## Point defects in crystals that contain silicon, substitution energy, maximum gap near the Fermi level and distance to the site's neighbours

Calculated with r2SCAN in VASP 6.6.1, the substitution energy, maximum gap near the Fermi level and distance to the site's neighbours of 14 point defects in crystals that contain silicon are listed here.

\begin{tabular}{lrrrrr}
\hline
crystal & crystal structure & defect & substitution energy (eV) & max. gap near the Fermi level (eV) & mean distance to neighbours (Å) \\
\hline
MgSiN2 & Pna2\_1 & Sn-doped, cell of 32 atoms & 4.21 & 4.1 & 2.020 \\
Hf3SiO8 & Immm & Sb-doped, cell of 48 atoms & 4.10 & 2.0 & 2.089 \\
Si3Ge3N8 & Imm2 & C-doped, cell of 28 atoms & 3.75 & 1.7 & 1.940 \\
Si4SnC5 & P3m1 & B-doped, cell of 40 atoms & 2.65 & 1.5 & 1.813 \\
ZrSiC2 & R3m & In-doped, cell of 28 atoms & 1.72 & 1.3 & 2.313 \\
SiC & P6\_3mc & Au-doped, cell of 32 atoms & 6.30 & 1.0 & 2.133 \\
Ti2Si3C5 & P3m1 & Sc-doped, cell of 30 atoms & 1.59 & 1.0 & 2.159 \\
ZnCu2SiSe4 & I-4 & Au-doped, cell of 32 atoms & 1.93 & 1.0 & 2.553 \\
Si & diamond & Mo-doped, cell of 54 atoms & 2.86 & 0.7 & 2.447 \\
Si3Ge2 & Cm & P-doped, cell of 30 atoms & 0.51 & 0.7 & 2.368 \\
Si3Ge5 & Pmm2 & As-doped, cell of 32 atoms & 0.72 & 0.5 & 2.497 \\
RuSi & P2\_13 & Ge-doped, cell of 32 atoms & 0.86 & 0.3 & 2.741 \\
SiGe & P6\_3mc & In-doped, cell of 32 atoms & 0.95 & 0.2 & 2.534 \\
Ru4Si3Ge & R3 & Al-doped, cell of 32 atoms & -0.90 & 0.2 & 2.722 \\
\hline
\end{tabular}

At the ends of the substitution energy range stand Al-doped Ru4Si3Ge, with -0.90 eV, and Au-doped SiC, with 6.30 eV. Maximum gap near the Fermi level and substitution energy tend to rise together in this table. The tendency fails for C-doped Si3Ge3N8 and Au-doped SiC: maximum gap near the Fermi level 1.7 eV against 1.0 eV, substitution energy 3.75 eV against 6.30 eV. The crystal with the larger maximum gap near the Fermi level, C-doped Si3Ge3N8, has the lower substitution energy. Substitution energy values of 1.72 eV for In-doped ZrSiC2 and 2.86 eV for Mo-doped Si give another exception: the substitution energy of In-doped ZrSiC2 is lower, although its maximum gap near the Fermi level is larger (1.3 eV against 0.7 eV). The substitution energy averages 1.01 eV among the 5 crystals that contain germanium and 2.91 eV among the rest. The defects carry no charge, and their energies assume exchange of atoms with the pure elements.